For 11 films that contain tellurium, we calculated the electron affinity and band gap with RPBE in GPAW, and the results are collected below. The crystal structures were relaxed beforehand with PBEsol.

| crystal | crystal structure | film | electron affinity (eV) | band gap (eV) |
|---|---|---|---|---|
| Cd4HgTe5(100) | I-4 | 10.3 Å | 3.8 | 1.1 |
| Ga2Te3(11-20) | R-3m | 4.1 Å | 3.8 | 1.1 |
| ZnCdTe2(11-20) | R3m | 6.6 Å | 3.3 | 1.8 |
| Zn4TeS3(11-20) | P3m1 | 3.9 Å | 2.5 | 3.3 |
| ZnTe(110) | zinc blende | 17.2 Å | 3.2 | 1.8 |
| Sn2PbTe2Se(11-20) | P3m1 | 6.6 Å | 3.9 | 0.4 |
| MgTe3(100) | P-42_1m | 3.9 Å | 3.7 | 1.0 |
| Zn3Te2Se(11-20) | P3m1 | 6.3 Å | 3.4 | 1.8 |
| GaInTe5(100) | I-4 | 15.9 Å | 4.3 | 1.0 |
| Zn6TeSe3S2(100) | C2 | 17.9 Å | 3.6 | 1.8 |
| ZnCd2Te3(110) | Cmc2_1 | 4.4 Å | 2.7 | 2.8 |

Crystals with a larger electron affinity mostly show a smaller band gap, with some exceptions. One exception is Cd4HgTe5(100) against MgTe3(100): Cd4HgTe5(100) has the larger electron affinity (3.8 eV against 3.7 eV), yet its band gap is larger, at 1.1 eV compared with 1.0 eV. Of the crystals in the table, 6 contain zinc. Their mean electron affinity is 3.1 eV, while that of the others is 3.9 eV.